The distance to the site's neighbours and maximum gap near the Fermi level of point defects in crystals that contain molybdenum

We calculated the distance to the site's neighbours and maximum gap near the Fermi level of 7 point defects in crystals that contain molybdenum with PBEsol, using VASP, and collect the results here.

| crystal | crystal structure | defect | mean distance to neighbours (Å) | max. gap near the Fermi level (eV) |
|---|---|---|---|---|
| WMoO6 | P4mm | H-doped, cell of 32 atoms | 1.7385 | 0.28 |
| MoN2 | P6_3/mmc | Ta-doped, cell of 24 atoms | 2.1026 | 0.87 |
| MoS2 | – | 25% Re, sheet | 2.3857 | 1.73 |
| Mg3MoN4 | Pmn2_1 | S-doped, cell of 32 atoms | 2.3870 | 2.48 |
| Mo2SeS3 | – | 25% In, sheet | 2.6058 | 0.61 |
| BaMoO4 | I4_1/a | 25% Sr | 2.6450 | 3.93 |
| K2MoO4 | C2/m | Rb-doped, cell of 28 atoms | 2.8782 | 4.31 |

The distance to the site's neighbours and the maximum gap near the Fermi level tend to move in the same direction here, so crystals with a larger distance to the site's neighbours generally have a larger maximum gap near the Fermi level. Compare Mo2SeS3 with 25% In and MoS2 with 25% Re. The distance to the site's neighbours is larger for Mo2SeS3 with 25% In (2.6058 Å against 2.3857 Å), but the maximum gap near the Fermi level of Mo2SeS3 with 25% In is smaller (0.61 eV against 1.73 eV), contrary to the trend. The crystals Mo2SeS3 with 25% In and BaMoO4 with 25% Sr have nearly the same distance to the site's neighbours, 2.6058 Å and 2.6450 Å, but clearly different values of maximum gap near the Fermi level, 0.61 eV and 3.93 eV.